### Table of product of resistivity and mean free path, volume per atom and c-axis Drude plasma energy for crystals of space group P4/nmm

For 11 crystals of space group P4/nmm, we calculated the product of resistivity and mean free path, volume per atom and c-axis Drude plasma energy with PBE, using VASP 6.6.1. The results are collected in the table below. Calculations with PBE usually give slightly larger volumes than measurements, so the densities come out slightly too low.

| crystal | resistivity × mean free path (×10⁻¹⁶ Ω m²) | volume per atom (Å³) | c-axis Drude plasma energy (eV) |
|---|---|---|---|
| NiRh | 4.89 | 12.570 | 5.34 |
| CuPt | 7.75 | 13.832 | 4.95 |
| AlCu | 7.32 | 13.904 | 8.40 |
| TiCu | 11.00 | 14.449 | 3.86 |
| AgRh | 9.79 | 15.876 | 3.68 |
| AlAg | 7.86 | 17.006 | 6.95 |
| TiCd | 15.07 | 19.228 | 3.74 |
| ZrAg | 13.21 | 20.297 | 4.20 |
| HfCd | 15.52 | 21.814 | 4.03 |
| ZrCd | 12.83 | 22.218 | 4.34 |
| InSn | 9.15 | 28.083 | 8.09 |

AlCu has the highest c-axis Drude plasma energy in the table, at 8.40 eV, and AgRh has the lowest c-axis Drude plasma energy, at 3.68 eV. Crystals with a higher c-axis Drude plasma energy tend to have a smaller product of resistivity and mean free path, though not necessarily without exceptions. One exception is given by ZrAg and AgRh: the c-axis Drude plasma energy is higher for ZrAg (4.20 eV) than for AgRh (3.68 eV), while the product of resistivity and mean free path is larger for ZrAg (13.21 ×10⁻¹⁶ Ω m²) than for AgRh (9.79 ×10⁻¹⁶ Ω m²). With a nearly equal c-axis Drude plasma energy (3.68 eV versus 3.74 eV), AgRh and TiCd still have a markedly different product of resistivity and mean free path, 9.79 ×10⁻¹⁶ Ω m² versus 15.07 ×10⁻¹⁶ Ω m².